## Calculated change in volume per atom and distance to the site's neighbours of point defects in crystals that contain antimony

The following table holds calculated change in volume per atom and distance to the site's neighbours for 7 point defects in crystals that contain antimony. The calculations used PBEsol and were run in the unnamed plane-wave code.

```
crystal       crystal structure                                                              defect  change in volume (%)  mean distance to neighbours (Å)
Ga3SbAs2                   P3m1                                                            12.5% Ge                -1.040                            2.423
HgGeSb2                     R3m                                          Si-doped, cell of 28 atoms                -2.736                            2.487
LaPd2Sb2                 P4/nmm                                                            6.25% Ge                -0.843                            2.489
Al4Sb3As                    R3m  Sn-doped, +3% biaxial strain in the (0001) plane, cell of 32 atoms                 0.476                            2.668
Sb3AsTe2Se3S                 Cm                                          Ge-doped, cell of 30 atoms                -1.736                            2.791
IrSb3                      Im-3                                          Pb-doped, cell of 32 atoms                 0.588                            2.832
GdSb                  rock salt                                                              25% Mg                 0.833                            3.094
```

With 3.094 Å, GdSb with 25% Mg has the largest distance to the site's neighbours of all, while the distance to the site's neighbours of Ga3SbAs2 with 12.5% Ge, 2.423 Å, is the smallest in the table. Crystals with a larger change in volume per atom tend to have a larger distance to the site's neighbours as well, though not without exception. Compare LaPd2Sb2 with 6.25% Ge and Ge-doped Sb3AsTe2Se3S: the first has the larger change in volume per atom, -0.843 % against -1.736 %, but its distance to the site's neighbours is smaller, 2.489 Å against 2.791 Å.